### Results for films with (111) faces: electron affinity and minimum direct gap

Below are 6 films with (111) faces with their electron affinity and minimum direct gap, each calculated with PBE using GPAW 26.7.0 with local orbitals.

| crystal | crystal structure | film | electron affinity (eV) | minimum direct gap (eV) |
|---|---|---|---|---|
| CdF2(111) | fluorite | 15.8 Å | 5.16 | 3.3 |
| Si(111) | diamond | 12.6 Å, H-capped | 3.60 | 1.7 |
| Ca2BrF3(111) | – | 13 Å, Br at the surface | 3.34 | 4.3 |
| Ca2ClF3(111) | – | 13 Å, Cl at the surface | 3.24 | 5.5 |
| CaF2(111) | – | 13 Å, F at the surface | 1.42 | 6.9 |
| Ca2HF3(111) | – | 13 Å, H at the surface | 1.33 | 5.0 |

- In this table, CaF2(111) has the largest minimum direct gap, at 6.9 eV, and Si(111) the smallest, at 1.7 eV.
- In general, crystals with a larger minimum direct gap have a smaller electron affinity, although the relation is only approximate.
- Compare CdF2(111) and Si(111). The minimum direct gap is larger for CdF2(111) (3.3 eV against 1.7 eV), but the electron affinity of CdF2(111) is larger (5.16 eV against 3.60 eV), contrary to the trend.